## Point defects in crystals that contain hafnium: calculated change in volume per atom and density of states near the Fermi level

For 9 point defects in crystals that contain hafnium, the change in volume per atom and density of states near the Fermi level given below were calculated with PBE using VASP.

| crystal | crystal structure | defect | change in volume (%) | DOS within 0.4 eV of the Fermi level (states/eV per atom) |
|---|---|---|---|---|
| Ba2HfTaO6 | P4/mmm | 3.33% N | 0.15 | 0.170 |
| HfNbIr2O8 | C2/m | 6.25% N | 0.37 | 0.268 |
| ZrHfN2 | P3m1 | 16.7% Ti | -1.69 | 0.341 |
| HfTi2CN2 | P3m1 | 12.5% P | 4.80 | 0.343 |
| Hf2Ti3CN4 | R3m | 16.7% Zr | 0.25 | 0.350 |
| ZrHfTi2N4 | Cmmm | Pb-doped, cell of 32 atoms | 3.07 | 0.414 |
| Zr2HfTi2N5 | C2/m | 16.7% Ta | -0.92 | 0.416 |
| HfTiN2 | Cmmm | W-doped, cell of 24 atoms | 0.23 | 0.417 |
| HfTi2MoN4 | P3m1 | Nb-doped, cell of 32 atoms | -0.56 | 0.496 |

The density of states near the Fermi level ranges from 0.170 states/eV per atom for Ba2HfTaO6 with 3.33% N to 0.496 states/eV per atom for Nb-doped HfTi2MoN4. The change in volume per atom and the density of states near the Fermi level vary here without a clear connection.